Results for crystals of space group P2/m that contain nitrogen: lattice parameter a and lattice parameter b

For this part of the work we calculated the lattice parameter a and lattice parameter b of 10 crystals of space group P2/m that contain nitrogen, using PBE as implemented in VASP 6.6.1, and the results are collected in the table below. We list the mean atomic mass only for reference, since it follows from the chemical formula and not from the calculations.

```
crystal    a (Å)  mean atomic mass (u)  b (Å)
TiMo3N4     4.95                  49.0   2.86
HfMo3N4     5.00                  65.3   2.93
HfTi2N3     5.35                  52.7   3.09
TiNb2N3     5.35                  45.9   3.09
HfNb2N3     5.49                  67.7   3.15
ZrMo3N4     5.02                  54.4   2.93
HfTaNb2N4   5.44                  75.2   3.15
HfTa2N3     5.48                  97.1   3.15
Hf5Nb3N8    6.43                  80.2   4.48
Ti8Al4CN3   5.22                  34.1   3.01
```

The largest lattice parameter a in the table belongs to Hf5Nb3N8 (6.43 Å), and the smallest to TiMo3N4 (4.95 Å). In most cases, the crystals whose lattice parameter a is larger are also those whose lattice parameter b is larger. The values TiMo3N4 4.95 Å, ZrMo3N4 5.02 Å, HfMo3N4 5.00 Å, where one element is replaced by the next one down its group, show no steady trend in the lattice parameter a. Taking the mean lattice parameter a separately, we obtain 4.99 Å for the 3 crystals that contain molybdenum and 5.54 Å for all others.